This table gives 12 crystals of three elements and their density, Fermi velocity and minimum optical phonon frequency. All values come from PBEsol calculations run in VASP.

```
crystal     structure  density (g/cm³)  mean Fermi velocity (×10⁵ m/s)  min. optical phonon at Γ (cm⁻¹)
AlCuPt2          P3m1             14.3                            6.16                            54.10
GaHgTe2          R-3m              8.5                           10.37                            61.20
Cu2NF           P-4m2              5.8                            3.58                            72.64
NbAg2Rh        P4/mmm             10.6                            3.50                            86.48
TaAl2Rh        P4/mmm              9.4                            4.97                           102.37
InNi2Ge       Heusler              9.2                            6.10                           113.78
ZnNiSn2         P-3m1              8.0                            8.91                           119.96
ScAlNi2       Heusler              5.9                            4.95                           137.57
TiMoSi           P3m1              6.1                            3.11                           146.74
MnNi2P        Heusler              7.7                            3.90                           150.66
TaPtSi   half-Heusler             12.8                            2.68                           169.54
NbVC             P3m1              7.0                            2.40                           182.81
```

Most crystals with a higher minimum optical phonon frequency show a lower Fermi velocity. ZnNiSn2 goes against this tendency when set beside Cu2NF. Its minimum optical phonon frequency is higher (119.96 cm⁻¹ against 72.64 cm⁻¹). Its Fermi velocity is higher (8.91 ×10⁵ m/s against 3.58 ×10⁵ m/s). The lowest minimum optical phonon frequency is found for AlCuPt2, with 54.10 cm⁻¹. The highest is found for NbVC, with 182.81 cm⁻¹.